## Crystals that contain silver: volume per atom and density

The table gives volume per atom and density for 8 crystals that contain silver, calculated with r2SCAN in GPAW. The mean atomic masses are fixed by the formulas and were not calculated.

```
crystal     structure  mean atomic mass (u)  volume per atom (Å³)  density (g/cm³)
YMgAg        P6_3/mmc                  73.7                  23.1             5.31
Na3Ag5Se4       P-43m                  77.0                  22.7             5.64
BaAgP        P6_3/mmc                  92.1                  26.4             5.79
Ag3Sb        P6_3/mmc                 111.3                  21.1             8.76
AlCuAgPd        F-43m                  76.2                  14.4             8.81
LiAg7           Fm-3m                  95.3                  17.0             9.29
CuAg        CsCl type                  85.7                  14.5             9.83
AgPt3      Cu3Au type                 173.3                  15.7            18.28
```

The volume per atom is largest for BaAgP and smallest for AlCuAgPd. Where the density is higher, the volume per atom is mostly smaller. AgPt3 and AlCuAgPd go against this tendency. The density of AgPt3 is 18.28 g/cm³ and that of AlCuAgPd is 8.81 g/cm³, but the volume per atom of AgPt3, 15.7 Å³, is larger than that of AlCuAgPd, 14.4 Å³. The higher density of AgPt3 compared with AlCuAgPd, despite its larger volume per atom, comes from heavier atoms: a mean atomic mass of 173.3 u against 76.2 u.